Maximum atomic spin moment and defect formation energy of point defects in crystals that contain antimony

The table lists the maximum atomic spin moment and defect formation energy of 6 point defects in crystals that contain antimony, calculated with PBEsol in VASP.

| crystal | crystal structure | defect | max. spin moment of an atom (μB) | defect formation energy (eV) |
|---|---|---|---|---|
| Al4InSb5 | R3m | Al vacancy (site 3 of 4), cell of 29 atoms | 0.083 | 2.41 |
| TaFeSb | I-4m2 | Ta vacancy, −0.5% biaxial strain in the (001) plane, cell of 23 atoms | 0.320 | 3.27 |
| Zr3Fe4Sb2 | P-62m | Zr-on-Fe antisite (9-fold site), cell of 27 atoms | 0.773 | 1.93 |
| CrSb2 | I4/mcm | Sb vacancy, cell of 23 atoms | 2.210 | 1.52 |
| Mn3Ni2PtSb3 | P3m1 | Mn vacancy (next to 4 Ni), cell of 35 atoms | 3.603 | 0.61 |
| CsMnSb | P4/nmm | Mn interstitial, cell of 25 atoms | 3.816 | 1.81 |

The lowest defect formation energy belongs to the Mn vacancy in Mn3Ni2PtSb3 (0.61 eV), the highest defect formation energy to the Ta vacancy in TaFeSb (3.27 eV). In most cases, a crystal with a higher defect formation energy shows a smaller maximum atomic spin moment. Compare the Ta vacancy in TaFeSb with the Al vacancy in Al4InSb5: the defect formation energy is 3.27 eV for the Ta vacancy in TaFeSb and 2.41 eV for the Al vacancy in Al4InSb5, while the maximum atomic spin moment is 0.320 μB and 0.083 μB. So the crystal with the higher defect formation energy here has the larger maximum atomic spin moment.

All defects here carry no charge, and their energies assume that atoms are exchanged with the pure elements.